The table below lists the change in volume per atom and distance to the site's neighbours of 14 bismuth-doped crystals that contain selenium, calculated with PBE in VASP 6.6.1.

| crystal | crystal structure | defect | change in volume (%) | mean distance to neighbours (Å) |
|---|---|---|---|---|
| RbAu3Se2 | P-3m1 | Bi-doped, cell of 36 atoms | -0.33 | 2.737 |
| Te5Se | P2 | Bi-doped, cell of 24 atoms | 0.09 | 3.012 |
| CdHg3Te2Se2 | Cmm2 | Bi-doped, cell of 32 atoms | 0.37 | 2.862 |
| PtSnSe | P2_13 | Bi-doped, cell of 24 atoms | 1.23 | 2.744 |
| Cd5HgTe4Se2 | P3m1 | Bi-doped, cell of 36 atoms | 1.40 | 2.896 |
| SnSe | rock salt | Bi-doped, cell of 32 atoms | 1.53 | 3.018 |
| ZnSe | I-4m2 | Bi-doped, −1% biaxial strain in the (001) plane, cell of 32 atoms | 1.56 | 2.645 |
| K2CdSiSe4 | I-4 | Bi-doped, cell of 32 atoms | 2.20 | 2.938 |
| Cd2HgSeS2 | P3m1 | Bi-doped, cell of 24 atoms | 2.30 | 2.858 |
| Cd6SeS5 | P3m1 | Bi-doped, cell of 36 atoms | 2.34 | 2.819 |
| Cd3SeS2 | C2 | Bi-doped, cell of 24 atoms | 2.87 | 3.228 |
| BaTiH2Se2 | Pmm2 | Bi-doped, cell of 24 atoms | 3.03 | 2.879 |
| Mg2SeS | P3m1 | Bi-doped, cell of 32 atoms | 3.21 | 2.812 |
| Cu2HgSiSe4 | I-4 | Bi-doped, cell of 32 atoms | 3.58 | 2.770 |

Of all entries, Bi-doped Cu2HgSiSe4 has the largest change in volume per atom (3.58 %) and Bi-doped RbAu3Se2 the smallest (-0.33 %). Plotting the distance to the site's neighbours against the change in volume per atom for these entries gives no recognizable trend.